# Calculated lattice parameter a and density for crystals of space group P6_3/mmc

Entries: 6 crystals of space group P6_3/mmc. For each, lattice parameter a and density as calculated with r2SCAN+D3(BJ)-ATM+SOC (unnamed code).

```
crystal	a (Å)	density (g/cm³)
V2GaC	2.9075	6.5
MoS2	3.1734	4.9
MoSe2	3.3067	6.8
InSe	4.0245	5.4
YCdGe	4.5400	6.9
YMgGe	4.6025	4.8
```

Range of density: from 4.8 g/cm³ for YMgGe to 6.9 g/cm³ for YCdGe. Checked lattice parameter a against density: no clear connection in these data. The lattice parameter a of YCdGe (4.5400 Å) is close to that of YMgGe (4.6025 Å), but their density values are 6.9 g/cm³ and 4.8 g/cm³.